Results: work function, maximum atomic spin moment and density of states near the Fermi level for films that contain cobalt

The table below lists the work function, maximum atomic spin moment and density of states near the Fermi level of 6 films that contain cobalt, which I calculated with r2SCAN in VASP. Structure relaxation was done earlier, with PBE.

| crystal | crystal structure | film | work function (eV) | max. spin moment of an atom (μB) | DOS within 0.2 eV of the Fermi level (states/eV per atom) |
|---|---|---|---|---|---|
| AlCoAg(11-20) | P3m1 | 7.0 Å | 4.291 | 1.9 | 0.378 |
| CoNiCu(110) | I4mm | 3.5 Å | 4.748 | 2.0 | 0.792 |
| CoAg(10-10) | R-3m | 4.7 Å | 4.486 | 2.1 | 0.602 |
| Co2NiIr(110) | Pmmm | 8.4 Å | 5.080 | 2.1 | 1.058 |
| Co2Pd(11-20) | CdI2 type | 6.6 Å | 4.469 | 2.1 | 0.825 |
| FeCoNi2(110) | Pmm2 | 6.1 Å | 4.957 | 3.1 | 0.897 |

The maximum atomic spin moment ranges from 1.9 μB for AlCoAg(11-20) to 3.1 μB for FeCoNi2(110). As a rule in this table, a larger maximum atomic spin moment goes together with a higher density of states near the Fermi level. CoAg(10-10) and CoNiCu(110) go against this. CoAg(10-10) has the larger maximum atomic spin moment of the two, 2.1 μB compared with 2.0 μB, but its density of states near the Fermi level, 0.602 states/eV per atom, is lower than the 0.792 states/eV per atom of CoNiCu(110). Taking only the 3 crystals that contain nickel, I get a mean maximum atomic spin moment of 2.4 μB, against 2.0 μB for all other entries.